A table of outward shift of the neighbours and maximum shift of a host atom for point defects in crystals that contain indium

Here we collect the outward shift of the neighbours and maximum shift of a host atom of 12 point defects in crystals that contain indium. Every value was calculated with r2SCAN, using VASP.

| crystal | crystal structure | defect | mean outward shift of neighbours (Å) | max. shift of a host atom (Å) |
|---|---|---|---|---|
| Al3In3Sb4P2 | P3m1 | P vacancy (site 2 of 2), cell of 35 atoms | -0.291 | 0.62 |
| AlIn2As3 | I-4m2 | As vacancy (next to 4 In), cell of 29 atoms | -0.364 | 0.44 |
| Al3In3Sb4As2 | P3m1 | Al vacancy (site 2 of 3), cell of 47 atoms | -0.130 | 0.43 |
| AlIn7Sb2As6 | Pm | In vacancy (site 1 of 7), cell of 31 atoms | -0.248 | 0.39 |
| La3In | Cu3Au type | La vacancy, cell of 31 atoms | -0.158 | 0.30 |
| Ga2In2AsP3 | R3m | In-on-As antisite, cell of 32 atoms | 0.105 | 0.23 |
| AlInAsP | R3m | Al-on-P antisite (next to 1 Al and 3 In), cell of 32 atoms | 0.098 | 0.21 |
| In2AsP | Pm | In-on-P antisite (site 2 of 3), cell of 24 atoms | 0.164 | 0.19 |
| GaIn3P4 | Cm | In-on-Ga antisite, cell of 32 atoms | 0.126 | 0.15 |
| AlIn2As2P | Imm2 | As-on-In antisite, cell of 30 atoms | -0.009 | 0.05 |
| ScInN2 | R-3m | Sc-on-In antisite, cell of 32 atoms | -0.033 | 0.05 |
| InAg3 | P-3m1 | Ag-on-In antisite, cell of 36 atoms | -0.030 | 0.05 |

The outward shift of the neighbours and the maximum shift of a host atom mostly pull in opposite directions here: a larger outward shift of the neighbours usually comes with a smaller maximum shift of a host atom. The In-on-As antisite in Ga2In2AsP3 goes against this: its outward shift of the neighbours is larger than that of the Sc-on-In antisite in ScInN2 (0.105 Å against -0.033 Å), yet its maximum shift of a host atom is larger (0.23 Å against 0.05 Å).

The In-on-P antisite in In2AsP is a further exception. Its outward shift of the neighbours is larger than that of the As-on-In antisite in AlIn2As2P (0.164 Å against -0.009 Å), yet its maximum shift of a host atom is larger than that of the As-on-In antisite in AlIn2As2P (0.19 Å against 0.05 Å). No crystal here goes above the outward shift of the neighbours of the In-on-P antisite in In2AsP, which is 0.164 Å, or below that of the As vacancy in AlIn2As3, which is -0.364 Å. If we split the table, the 3 crystals that contain antimony come to a mean outward shift of the neighbours of -0.223 Å, against -0.011 Å for all others.